**Crystals of space group P4mm that contain silicon, calculated lattice parameter a and Debye temperature**

The table lists lattice parameter a and Debye temperature for 11 crystals of space group P4mm that contain silicon. All values were calculated at the MACE-MPA-0 level with MACE.

```
crystal,a (Å),elastic Debye temperature (K)
W2Si3Ge,3.24,565.8
WSiGe,3.27,510.6
TiWSi2Ge2,3.28,468.1
TaWSi2Ge2,3.31,456.3
MnCdCoSi,2.84,389.6
SrZrRu2Si2,4.15,338.8
NiRuSiGe,2.96,306.7
SrHfRu2Si2,4.15,290.5
Pt2SiGe,3.48,283.3
SrZrPd4Si4,4.20,281.6
SrTiRu2Si2,4.15,277.8
```

On the whole, the lattice parameter a is smaller in crystals whose Debye temperature is higher. Compare WSiGe (Debye temperature 510.6 K, lattice parameter a 3.27 Å) with MnCdCoSi (Debye temperature 389.6 K, lattice parameter a 2.84 Å). Here the crystal with the higher Debye temperature has the larger lattice parameter a. Likewise, TiWSi2Ge2 and NiRuSiGe do not follow the tendency. The Debye temperature is higher for TiWSi2Ge2 (468.1 K) than for NiRuSiGe (306.7 K). The lattice parameter a of TiWSi2Ge2 is nonetheless larger (3.28 Å vs. 2.96 Å). Along SrTiRu2Si2 277.8 K, SrZrRu2Si2 338.8 K, SrHfRu2Si2 290.5 K, the steps down the group do not all shift the Debye temperature the same way. Compare Pt2SiGe and SrZrPd4Si4. The Debye temperature is almost equal (283.3 K and 281.6 K). The lattice parameter a is clearly different (3.48 Å and 4.20 Å). The highest Debye temperature in the table belongs to W2Si3Ge, at 565.8 K. The lowest belongs to SrTiRu2Si2, at 277.8 K.